Calculated values of formation energy, lattice parameter a and density of states near the Fermi level are given for 8 crystals of space group Pmmm that contain iridium. The calculations used PBE in SIESTA 5.4.2.

| crystal | formation energy (eV/atom) | a (Å) | DOS within 0.2 eV of the Fermi level (states/eV per atom) |
|---|---|---|---|
| Al4NiCu2Ir | -0.51 | 2.960 | 0.34 |
| TiCoNiIr | -0.49 | 3.687 | 0.87 |
| TaCoNiIr | -0.42 | 3.707 | 0.64 |
| NbCoNiIr | -0.36 | 3.709 | 0.65 |
| CoNiIrW | -0.09 | 3.669 | 0.75 |
| CoNiIrMo | -0.07 | 3.668 | 1.11 |
| CoIr3 | 0.02 | 2.707 | 1.11 |
| NiPtIrRu | 0.09 | 3.785 | 1.72 |

Of all the entries, NiPtIrRu has the largest lattice parameter a, at 3.785 Å. The smallest lattice parameter a, 2.707 Å, is found for CoIr3. The lattice parameter a does not follow the formation energy in any clear way here.